## Computed band gaps for a set of crystals that contain indium

This table gives calculated band gaps for 13 crystals that contain indium. The method is r2SCAN, and the program is VASP. The crystal structures had been relaxed with PBE before these calculations. Mean atomic masses are given by the formula of each crystal and are not results of the calculations.

| crystal | structure | band gap (eV) | mean atomic mass (u) |
|---|---|---|---|
| GaInO3 | R-3 | 2.098 | 46.5 |
| AlGa2In2N5 | I-4m2 | 0.936 | 46.6 |
| Cs2NaInF6 | Fm-3m | 6.140 | 51.8 |
| Al6InAs6P | Imm2 | 1.624 | 54.1 |
| AlGaIn2P4 | Pm | 1.463 | 56.3 |
| TaInO4 | Cmmm | 2.913 | 60.0 |
| AlInCoCu | P4mm | 0.000 | 66.1 |
| Y2Hf2InN5 | R-3m | 0.890 | 72.0 |
| Zr2ZnInNi | Cmmm | 0.000 | 84.3 |
| GaIn2SbAs2 | Imm2 | 0.000 | 95.2 |
| Ga3In2Sb4P | R3m | 0.000 | 95.7 |
| InAg | WC type | 0.000 | 111.3 |
| In2Ag | I4/mcm | 0.000 | 112.5 |

Crystals with a higher mean atomic mass mostly have a smaller band gap. TaInO4 and AlGa2In2N5 go against the tendency. With 60.0 u against 46.6 u, the mean atomic mass of TaInO4 is higher, while its band gap, 2.913 eV, is larger than that of AlGa2In2N5, 0.936 eV. Cs2NaInF6 and GaInO3 also break the trend. The mean atomic mass of Cs2NaInF6 is higher (51.8 u vs. 46.5 u), but its band gap is larger (6.140 eV vs. 2.098 eV).